For 11 crystals of space group Immm, the volume per atom and density of states near the Fermi level were computed with PBE in VASP, and the results appear in the table. The volumes from PBE are usually a little larger than measured, so the densities here were likely slightly too low.

| crystal | volume per atom (Å³) | DOS within 0.2 eV of the Fermi level (states/eV per atom) |
|---|---|---|
| CoPd2Si6 | 15.0 | 0.233 |
| TiTa2C3 | 10.9 | 0.310 |
| Al6Co | 14.9 | 0.337 |
| In3Sb2N | 24.1 | 0.346 |
| Hf2MoN3 | 11.2 | 0.378 |
| Ta3Mo2C5 | 10.9 | 0.456 |
| AgAuBi2 | 26.6 | 0.468 |
| FeW2B2 | 10.4 | 0.564 |
| Zr2NbO6 | 10.9 | 0.658 |
| TiAl4 | 16.4 | 0.679 |
| TiAl2 | 16.4 | 0.978 |

No crystal in the table exceeded the density of states near the Fermi level of TiAl2, which came to 0.978 states/eV per atom, and none fell below the 0.233 states/eV per atom of CoPd2Si6. Knowing the volume per atom of a crystal here said little about its density of states near the Fermi level. Averaged over the 3 crystals that contain aluminium, the density of states near the Fermi level came to 0.665 states/eV per atom. For the others it was 0.427 states/eV per atom.